**Films with (10-10) faces, calculated ionisation energy, surface energy and band gap**

Listed are 10 films with (10-10) faces with their ionisation energy, surface energy and band gap, as calculated with PBEsol in GPAW.

<table>
<tr><th>crystal</th><th>crystal structure</th><th>film</th><th>ionisation energy (eV)</th><th>surface energy (J/m²)</th><th>band gap (eV)</th></tr>
<tr><td>InN(10-10)</td><td>wurtzite</td><td>12.3 Å</td><td>5.195</td><td>1.37</td><td>0.21</td></tr>
<tr><td>CrF3(10-10)</td><td>R-3c</td><td>5.7 Å</td><td>6.261</td><td>1.13</td><td>0.51</td></tr>
<tr><td>Sr2MgH6(10-10)</td><td>P-3m1</td><td>14.1 Å</td><td>2.801</td><td>0.74</td><td>1.62</td></tr>
<tr><td>BN(10-10)</td><td>wurtzite</td><td>4.4 Å</td><td>5.824</td><td>0.26</td><td>4.59</td></tr>
<tr><td>ZnO(10-10)</td><td>wurtzite</td><td>5.6 Å</td><td>5.894</td><td>0.94</td><td>1.28</td></tr>
<tr><td>HgS(10-10)</td><td>P3_221</td><td>11.9 Å</td><td>5.915</td><td>0.37</td><td>1.53</td></tr>
<tr><td>BaCl2(10-10)</td><td>P-62m</td><td>6.9 Å</td><td>7.529</td><td>0.31</td><td>5.21</td></tr>
<tr><td>Al2S3(10-10)</td><td>R-3c</td><td>3.5 Å</td><td>6.314</td><td>0.30</td><td>2.89</td></tr>
<tr><td>MgZn5O6(10-10)</td><td>P31m</td><td>9.7 Å</td><td>6.292</td><td>1.08</td><td>1.55</td></tr>
<tr><td>BaNaBi(10-10)</td><td>P-62m</td><td>14.8 Å</td><td>2.749</td><td>0.56</td><td>0.37</td></tr>
</table>

The largest band gap is found for BaCl2(10-10) and the smallest band gap for InN(10-10), at 5.21 eV and 0.21 eV. In most cases, the surface energy decreases as the band gap increases. An exception: the band gap of MgZn5O6(10-10) is larger than that of BaNaBi(10-10) (1.55 eV against 0.37 eV), whereas its surface energy is higher (1.08 J/m² against 0.56 J/m²). The tendency also fails for Sr2MgH6(10-10) and HgS(10-10). With band gap values of 1.62 eV and 1.53 eV, Sr2MgH6(10-10) has the larger band gap, yet its surface energy, 0.74 J/m², is higher than that of HgS(10-10), 0.37 J/m².